Listed below are the gap between filled and empty levels and maximum atomic spin moment of 7 point defects in crystals that contain scandium, as calculated with revPBE in SIESTA. The geometries used here had been obtained beforehand by relaxation with PBEsol.

```
crystal	crystal structure	defect	gap between filled and empty levels (eV)	max. spin moment of an atom (μB)
ScTaO4	I-4m2	N-doped, cell of 30 atoms	0.70	0.639
ScAl3O6	Cm	Al vacancy (site 2 of 3), cell of 29 atoms	0.00	0.599
LaYSc2O6	R3	Sc vacancy (site 1 of 2), cell of 29 atoms	0.42	0.534
LaSc2BiO6	R3	25% Zr	0.03	0.487
ScInCu2O4	P-3m1	In vacancy, cell of 31 atoms	0.00	0.258
ScInN2	P-3m1	Sc vacancy (site 1 of 2), cell of 35 atoms	0.00	0.234
ScGaIn2O6	R3	Pb-doped, cell of 40 atoms	0.00	0.219
```

Crystals with a larger gap between filled and empty levels tend to have a larger maximum atomic spin moment as well. Counter to the trend, LaSc2BiO6 with 25% Zr shows a maximum atomic spin moment of 0.487 μB, which is smaller than the 0.599 μB found for the Al vacancy in ScAl3O6, even though LaSc2BiO6 with 25% Zr has the larger gap between filled and empty levels (0.03 eV against 0.00 eV). The maximum atomic spin moment is largest for N-doped ScTaO4 (0.639 μB) and smallest for Pb-doped ScGaIn2O6 (0.219 μB).